The table below lists the density of states near the Fermi level and distance to the site's neighbours of 15 point defects in crystals that contain carbon, all calculated with PBE in VASP.

```
crystal,crystal structure,defect,DOS within 0.4 eV of the Fermi level (states/eV per atom),mean distance to neighbours (Å)
Si3GeC2,Cmc2_1,"As-doped, cell of 24 atoms",0.169,2.337
ZrHf7C8,P4/mmm,6.25% S,0.167,2.471
Zr2CS,P6_3/mmc,"P-doped, cell of 32 atoms",0.260,2.493
HfTiC2,R-3m,14.3% Nb,0.175,2.246
TiNb3Mo2C3,P3m1,16.7% N,0.553,2.134
SnGeSiC,P3m1,25% N,0.170,1.834
TiTaNbC3,P3m1,"Mn-doped, cell of 24 atoms",0.368,2.161
WSiC2,P6_3mc,12.5% Bi,0.366,2.289
TaNb2CN2,P3m1,25% Bi,0.494,2.837
Mo2Si3C5,R3m,"In-doped, cell of 40 atoms",0.345,2.158
NbWCN,P3m1,11.1% Ta,0.266,2.235
HfTaAlC,P-3m1,"O-doped, cell of 32 atoms",0.358,2.251
Nb3AlCN3,Pmm2,"P-doped, cell of 32 atoms",0.361,2.400
HfTaNbC3,P3m1,"Zr-doped, cell of 24 atoms",0.282,2.301
ZrTa2C3,Pmmn,8.33% N,0.293,2.304
```

In terms of density of states near the Fermi level, ZrHf7C8 with 6.25% S sits at the low end with 0.167 states/eV per atom and TiNb3Mo2C3 with 16.7% N at the high end with 0.553 states/eV per atom. Sorting by density of states near the Fermi level does not bring the distance to the site's neighbours into any recognisable order. Averaged over the 6 crystals that contain niobium, the density of states near the Fermi level is 0.387 states/eV per atom. For the rest it is 0.256 states/eV per atom. Compare As-doped Si3GeC2 and SnGeSiC with 25% N. Their densities of states near the Fermi level are close, 0.169 states/eV per atom and 0.170 states/eV per atom, while their distances to the site's neighbours are clearly apart, 2.337 Å and 1.834 Å.